Crystals that contain oxygen: computed effective hole mass, transverse speed of sound, Young's modulus and effective electron mass

Listed are 10 crystals that contain oxygen with their effective hole mass, transverse speed of sound, Young's modulus and effective electron mass, all calculated with PBEsol as implemented in the unnamed plane-wave code.

| crystal | structure | hole mass (mₑ) | transverse speed of sound (km/s) | Young's modulus (GPa) | electron mass (mₑ) |
|---|---|---|---|---|---|
| Sc2AlGaO6 | P-6m2 | 1.1 | 4.6 | 245 | 0.5 |
| Sc3InO6 | R3 | 2.2 | 4.0 | 202 | 0.6 |
| ZrCdO3 | R3c | 2.3 | 3.2 | 178 | 0.4 |
| SrMnTeO6 | P312 | 3.7 | 3.2 | 131 | 0.9 |
| Sr3TeO6 | R-3 | 2.0 | 2.8 | 111 | 0.5 |
| Lu2Sn2O7 | C2/m | 2.0 | 2.3 | 100 | 0.4 |
| MgZn3Cd2O6 | R3 | 0.4 | 2.3 | 84 | 0.1 |
| Cs2Ge2O3 | R-3m | 0.2 | 2.1 | 50 | 0.3 |
| Ba8As4H2O | I4/mmm | 0.3 | 2.0 | 52 | 0.2 |
| SrPbO2 | P-3m1 | 0.7 | 1.8 | 75 | 0.5 |

Crystals with a higher Young's modulus mostly have a higher transverse speed of sound as well, though not without exception. The tendency does not hold for SrPbO2 and Cs2Ge2O3. With a higher Young's modulus (75 GPa against 50 GPa), SrPbO2 still has a lower transverse speed of sound (1.8 km/s against 2.1 km/s). The transverse speed of sound of Sc2AlGaO6, 4.6 km/s, is the highest transverse speed of sound listed, while that of SrPbO2, 1.8 km/s, is the lowest transverse speed of sound.